**The density and mean nearest-neighbour distance of crystals of space group P-3m1 that contain sulfur**

This table gives the density and mean nearest-neighbour distance for 12 crystals of space group P-3m1 that contain sulfur. The values come from calculations with PBE, done in VASP.

| crystal | density (g/cm³) | mean nearest-neighbour distance (Å) |
|---|---|---|
| AlGaCu2S4 | 3.764 | 2.2216 |
| ScNb2AsS4 | 4.553 | 2.4982 |
| Nb2GaAsS4 | 4.802 | 2.5129 |
| MnZnS2 | 4.460 | 2.5730 |
| Mg2ZnS3 | 3.336 | 2.5841 |
| CsAu3S2 | 6.549 | 2.6042 |
| Hf2As2S | 7.393 | 2.6304 |
| Ge2SnS3 | 4.606 | 2.7638 |
| BaAg2S2 | 5.639 | 2.7766 |
| Hg3SeS2 | 9.119 | 2.8134 |
| In3Te2S | 6.154 | 2.9876 |
| Pb3Te2S | 7.759 | 3.1560 |

The mean nearest-neighbour distance is largest for Pb3Te2S, with 3.1560 Å. It is smallest for AlGaCu2S4, with 2.2216 Å. The table shows a link between the two properties. A larger mean nearest-neighbour distance mostly comes with a higher density. Compare Mg2ZnS3 with ScNb2AsS4. The mean nearest-neighbour distance is larger for Mg2ZnS3 (2.5841 Å) than for ScNb2AsS4 (2.4982 Å). Still, the density of Mg2ZnS3 is lower, at 3.336 g/cm³ against 4.553 g/cm³. Likewise, Ge2SnS3 has a larger mean nearest-neighbour distance than CsAu3S2 (2.7638 Å and 2.6042 Å). Its density does not follow. It is lower, with 4.606 g/cm³ for Ge2SnS3 and 6.549 g/cm³ for CsAu3S2.

Not every crystal here has been made. Calculations of this kind cannot tell whether it can be. Some are known only on paper.